**Electron affinity, band gap, mean nearest-neighbour distance and ionisation energy of films that contain sulfur**

This table gives calculated electron affinity, band gap, mean nearest-neighbour distance and ionisation energy for 9 films that contain sulfur. The method is r2SCAN+D4, and the calculations were done in the unnamed plane-wave code.

| crystal | crystal structure | film | electron affinity (eV) | band gap (eV) | mean nearest-neighbour distance (Å) | ionisation energy (eV) |
|---|---|---|---|---|---|---|
| Ga4CdBi4S(010) | R3m | 6.6 Å | 4.12 | 0.39 | 2.6237 | 4.51 |
| KAuS(100) | Cmcm | 6.3 Å | 2.22 | 2.52 | 2.5988 | 4.74 |
| CdS(10-10) | wurtzite | 14.3 Å | 4.39 | 1.80 | 2.4925 | 6.19 |
| Zn2Cd2SeS3(11-20) | R3m | 6.0 Å | 3.76 | 2.29 | 2.3702 | 6.05 |
| CaCu2S2(11-20) | P-3m1 | 3.8 Å | 2.33 | 1.76 | 2.3242 | 4.09 |
| AgGaS2(110) | I-42d | 6.1 Å | 3.79 | 2.37 | 2.2802 | 6.17 |
| Ag2S3(100) | Fdd2 | 12.0 Å | 4.40 | 1.18 | 2.2251 | 5.58 |
| Cu2SiS3(110) | Cmc2_1 | 16.3 Å | 3.85 | 1.51 | 2.1519 | 5.37 |
| ZnBe3TeSe2S(010) | Cm | 3.8 Å | 3.49 | 2.25 | 2.1387 | 5.74 |

In most pairs of crystals, the one with the larger band gap has the smaller electron affinity. Not every crystal fits. AgGaS2(110) has the larger band gap (2.37 eV, against 1.76 eV for CaCu2S2(11-20)) but the larger electron affinity (3.79 eV, against 2.33 eV).